Crystals that contain iron, computed degree of spin polarisation near the Fermi level, density of states near the Fermi level and Fermi velocity

The table lists degree of spin polarisation near the Fermi level, density of states near the Fermi level and Fermi velocity for 9 crystals that contain iron, calculated with PBEsol in GPAW. Before this step, each structure was relaxed with rev-vdW-DF2. Mean atomic mass is not a calculated result. It follows from the formula.

\begin{tabular}{lrrrrr}
\hline
crystal & structure & mean atomic mass (u) & degree of spin polarisation (\%) & DOS within 0.2 eV of the Fermi level (states/eV per atom) & mean Fermi velocity (×10⁵ m/s) \\
\hline
Fe2AsCl & P4mm & 56 & 26.6 & 0.5 & 3.16 \\
FeCl2 & CdI2 type & 42 & 100.0 & 0.8 & 1.58 \\
FeCl2 & R-3m & 42 & 100.0 & 0.8 & 1.60 \\
FeCl2 & P-3m1 & 42 & 100.0 & 0.8 & 1.56 \\
FeTe & P4/nmm & 92 & 10.4 & 0.8 & 2.79 \\
MnFeSe2 & P-4m2 & 67 & 7.9 & 0.8 & 2.62 \\
FePdAsCl & Pmm2 & 68 & 39.4 & 0.9 & 1.98 \\
FeNiAsCl & Pmm2 & 56 & 38.0 & 1.0 & 1.63 \\
FeI2 & P-3m1 & 103 & 100.0 & 1.5 & 0.71 \\
\hline
\end{tabular}

The table shows Fermi velocity falling as degree of spin polarisation near the Fermi level rises. Crystals with a higher degree of spin polarisation near the Fermi level mostly have a lower Fermi velocity. An exception: Fe2AsCl has a higher degree of spin polarisation near the Fermi level than MnFeSe2 (26.6 %, 7.9 %), while its Fermi velocity of 3.16 ×10⁵ m/s is higher than the 2.62 ×10⁵ m/s of MnFeSe2. Averaged over the 3 crystals that contain arsenic, degree of spin polarisation near the Fermi level is 34.7 %. Over the remaining crystals it is 69.7 %.